## Results for crystals that contain bromine: net spin moments per atom

This table holds calculated net spin moments per atom for 8 crystals that contain bromine. The method was LDA, run in GPAW 26.7.0. The structures used here come from an earlier relaxation with rVV10. Unlike the other columns, the mean atomic mass is fixed by the formula. It was not calculated.

| crystal | structure | net moment per atom (μB) | mean atomic mass (u) |
|---|---|---|---|
| Fe2As2Br3N3 | P1 | 0.000 | 54.3 |
| Fe2P2Br3N3 | Cm | 0.000 | 45.5 |
| Mn2PBr | P3m1 | 0.051 | 55.2 |
| ScVBr6 | P-31m | 0.250 | 71.9 |
| Cd2FeBr5Cl | P3m1 | 0.444 | 79.5 |
| CdFeBr4 | C2/m | 0.667 | 81.3 |
| FeBrCl | P3m1 | 1.333 | 57.1 |
| FeBr2 | CdI2 type | 1.333 | 71.9 |

The net spin moment per atom tends to follow the mean atomic mass. It is mostly larger where the mean atomic mass is higher. Cd2FeBr5Cl is an exception. Its mean atomic mass is higher than that of FeBrCl, 79.5 u against 57.1 u. Yet its net spin moment per atom is smaller, 0.444 μB against 1.333 μB.